# On the surface energy and mean nearest-neighbour distance of films that contain germanium

This table holds calculated surface energy and mean nearest-neighbour distance for 11 films that contain germanium, obtained with SevenNet-l3i5 in SevenNet.

```
crystal,crystal structure,film,surface energy (J/m²),mean nearest-neighbour distance (Å)
Ge2SiN4(010),P2_1/m,7.6 Å,2.2,1.75
TaGe2(0001),P6_222,9.0 Å,1.3,2.69
Si3Ge2C(11-20),P3m1,7.3 Å,0.5,2.14
Pt2SiGe(010),P2_1/m,5.5 Å,1.1,2.45
Sc2GeTe3Se(100),Imm2,14.5 Å,0.1,2.74
HfPtGe2(100),Pmn2_1,3.8 Å,1.1,2.58
HfGeO4(001),I4_1/a,10.5 Å,0.9,1.85
Sc2GeS4(100),I-4m2,5.2 Å,0.2,2.46
Ni3Ge(111),Cu3Au type,4.1 Å,1.5,2.49
Co4SiGe3(010),Cm,5.5 Å,1.5,2.30
W2MoSi4Ge2(010),Imm2,9.8 Å,2.1,2.52
```

No clear relation between surface energy and mean nearest-neighbour distance showed up in this table. Ge2SiN4(010) had the highest surface energy, 2.2 J/m², and Sc2GeTe3Se(100) the lowest, 0.1 J/m². Averaged over the 5 crystals that contain silicon, the surface energy was 1.5 J/m², compared with 0.8 J/m² for the others.